A look at band gaps in crystals that contain lead

Calculations with G0W0@PBE, run in ABINIT 10.8.3, supplied the band gaps of the 9 crystals that contain lead collected in the table below. The crystal structures used here had previously been brought to equilibrium with LDA. The mean atomic mass shown alongside follows from the formula alone and is not a calculated result.

| crystal | band gap (eV) | mean atomic mass (u) |
|---|---|---|
| CsPbI3 (cubic perovskite) | 1.6 | 144 |
| SnPbO3 (P4mm) | 2.9 | 75 |
| CsPbI2Br (Pmmm) | 3.0 | 135 |
| SnPbO3 (Amm2) | 3.0 | 75 |
| PbF2 (fluorite) | 6.4 | 82 |
| CsPbI2Br (P4/mmm) | 1.8 | 135 |
| CsPbBr2Cl (P4/mmm) | 2.3 | 107 |
| PbClF (P4/nmm) | 5.1 | 87 |
| PbTe (rock salt) | 0.9 | 167 |

At one end of the range stands PbF2, whose band gap of 6.4 eV is the largest here. At the other end is PbTe, with 0.9 eV. The band gap and the mean atomic mass tend to pull in opposite directions: where the band gap is larger, the mean atomic mass is usually lower.

The comparison between PbClF and SnPbO3 (P4mm) breaks the pattern. The band gap is 5.1 eV for PbClF and 2.9 eV for SnPbO3 (P4mm), but the mean atomic mass of PbClF, 87 u, is higher than the 75 u found for SnPbO3 (P4mm). Averaged over the 4 crystals that contain caesium, the band gap comes to 2.2 eV. The remaining crystals average 3.7 eV.